# Calculated minimum optical phonon frequency and Debye temperature for crystals that contain boron

For 19 crystals that contain boron, minimum optical phonon frequency and Debye temperature were calculated with SevenNet-l3i5 in SevenNet, and the table gives the results. Mean atomic masses come from the formulas, not from the calculations.

| crystal | structure | min. optical phonon at Γ (cm⁻¹) | mean atomic mass (u) | elastic Debye temperature (K) |
|---|---|---|---|---|
| NaBO2 | P2_1/c | 25.64 | 16.4 | 419 |
| Cd3BN3 | P4/mmm | 48.40 | 55.7 | 269 |
| InBSb2 | R3m | 49.23 | 92.3 | 177 |
| AlBBiAs | P3m1 | 68.30 | 80.4 | 250 |
| GaBSbAs | R3m | 73.80 | 69.3 | 277 |
| LiSiBSe4 | I-4 | 74.59 | 51.7 | 251 |
| MnFe2CoB2 | Cmm2 | 82.70 | 41.2 | 586 |
| In5BN6 | Cm | 84.30 | 55.7 | 407 |
| Ta6Si2B | P-62m | 86.31 | 128.1 | 345 |
| AlBAs2 | R3m | 91.31 | 46.9 | 354 |
| Al2GaB3N6 | P3m1 | 93.54 | 20.0 | 678 |
| ZnNiB | Pmn2_1 | 95.24 | 45.0 | 412 |
| B3AsO6 | C2 | 99.80 | 20.3 | 482 |
| B3SbO6 | C2 | 117.91 | 25.0 | 425 |
| FeNiMo4B4 | C2/m | 140.55 | 54.2 | 569 |
| MnCoB8 | P2/m | 141.55 | 20.0 | 854 |
| Mg3BN3 | P4/mmm | 142.19 | 18.0 | 643 |
| CoNiB2 | Amm2 | 176.27 | 34.8 | 596 |
| MnCoB2 | P2_1/m | 178.84 | 33.9 | 657 |

Minimum optical phonon frequency and Debye temperature tend to rise together in this table. LiSiBSe4 and NaBO2 go against this tendency. The minimum optical phonon frequency of LiSiBSe4 is 74.59 cm⁻¹ and that of NaBO2 is 25.64 cm⁻¹, but the Debye temperature of LiSiBSe4, 251 K, is lower than that of NaBO2, 419 K.

The tendency likewise fails for ZnNiB against MnFe2CoB2: a higher minimum optical phonon frequency (95.24 cm⁻¹ against 82.70 cm⁻¹) goes with a lower Debye temperature (412 K against 586 K). MnCoB2 has the highest minimum optical phonon frequency in the table, 178.84 cm⁻¹. The lowest belongs to NaBO2, with 25.64 cm⁻¹. Calculations of this kind do not establish that all of these crystals can be made. Some exist only on paper.